# Defect formation energy and maximum gap near the Fermi level of point defects in crystals that contain oxygen

This table reports calculated defect formation energy and maximum gap near the Fermi level for 7 point defects in crystals that contain oxygen. The calculations were made with r2SCAN in VASP.

| crystal | crystal structure | defect | defect formation energy (eV) | max. gap near the Fermi level (eV) |
|---|---|---|---|---|
| ZrHf2TiO8 | I-42m | O vacancy (4-fold site), cell of 23 atoms | 6.0 | 2.76 |
| Sc2GaInO6 | Cm | Ga-on-Sc antisite (site 2 of 2), cell of 30 atoms | 4.5 | 3.52 |
| MgZn3Cd2O6 | Cm | Cd-on-Zn antisite (site 1 of 3), cell of 36 atoms | 1.2 | 0.86 |
| Zn2CdO3 | Cmc2_1 | Cd interstitial, cell of 25 atoms | 3.5 | 0.46 |
| Ba2SrTi3O9 | Amm2 | Ti vacancy (site 2 of 2), cell of 29 atoms | 15.6 | 1.81 |
| Li6BrClO2 | P4/mmm | Cl-on-Br antisite, cell of 40 atoms | −0.5 | 5.27 |
| ThSeO | P4/nmm | H interstitial, cell of 25 atoms | 2.2 | 1.28 |

The Cl-on-Br antisite in Li6BrClO2 has the largest maximum gap near the Fermi level in the table, at 5.27 eV, while the Cd interstitial in Zn2CdO3 has the smallest, at 0.46 eV. Across this set, the defect formation energy gives no reliable indication of the maximum gap near the Fermi level.